Table of minimum direct gaps for crystals of three elements

For 12 crystals of three elements, the minimum direct gaps were calculated with PBEsol using Quantum ESPRESSO 7.5 and are given below. Only the chemical formula is needed for the mean atomic mass, so it is not a result of the calculations.

| crystal | structure | minimum direct gap (eV) | mean atomic mass (u) |
|---|---|---|---|
| Zr3GeO8 | P-4m2 | 1.091 | 39.5 |
| V2MoO8 | Cmm2 | 1.254 | 29.6 |
| Ga5InP6 | Pmm2 | 1.370 | 54.1 |
| Ba2SeS | R-3m | 2.048 | 96.4 |
| Al4GaP5 | R3m | 2.096 | 33.3 |
| ZrTiO4 | Pmma | 2.217 | 33.8 |
| TiZnO3 | R3c | 2.919 | 32.2 |
| Zr3HfO8 | P4/mmm | 3.378 | 48.3 |
| CsPb2Cl5 | I4/mcm | 3.902 | 90.6 |
| La5YO9 | Cm | 3.915 | 61.8 |
| ZrHfO4 | Cm | 4.755 | 55.6 |
| MgSiO3 | Cmcm | 4.991 | 20.1 |

Among these crystals, the minimum direct gap is largest for MgSiO3, at 4.991 eV, and smallest for Zr3GeO8, at 1.091 eV. Within this set, knowing the mean atomic mass of a crystal says little about its minimum direct gap.